## Calculated cohesive energies of crystals that contain calcium

The cohesive energies listed here for 11 crystals that contain calcium are calculated values. We obtained them with Hartree-Fock in VASP. The structures used here are not relaxed with the same method. They were relaxed earlier with r2SCAN. Unlike the other columns, the mean atomic mass does not come from the calculations but from the formula of each crystal. These results do not establish that every crystal in the set can be made, and some of them exist only on paper.

```
crystal            cohesive energy (eV/atom)  mean atomic mass (u)
Ca2SiGeN4 (I-4)                         2.91                  29.6
Ca2CdO3 (P-3m1)                         2.97                  40.1
Ca2MgO3 (P-3m1)                         3.57                  25.4
CaBiAsO6 (P312)                         1.92                  46.7
Cs2Ca2SbAs (P4mm)                       1.59                  90.4
BaCaO4 (Cmmm)                           2.29                  40.2
SrCa2O3 (Immm)                          3.35                  36.0
CaC2 (P4_2/mnm)                         4.17                  21.4
Ca2SiGeO6 (Fm-3m)                       3.65                  27.7
CaF2 (rutile)                           4.15                  26.0
CaMgC4 (Cmmm)                           3.93                  18.7
```

The cohesive energy and the mean atomic mass mostly move in opposite directions: a higher cohesive energy usually comes with a lower mean atomic mass. Ca2CdO3 and Ca2SiGeN4 go against this tendency. Ca2CdO3 has the higher cohesive energy of the two (2.97 eV/atom against 2.91 eV/atom), yet its mean atomic mass (40.1 u) is higher than that of Ca2SiGeN4 (29.6 u).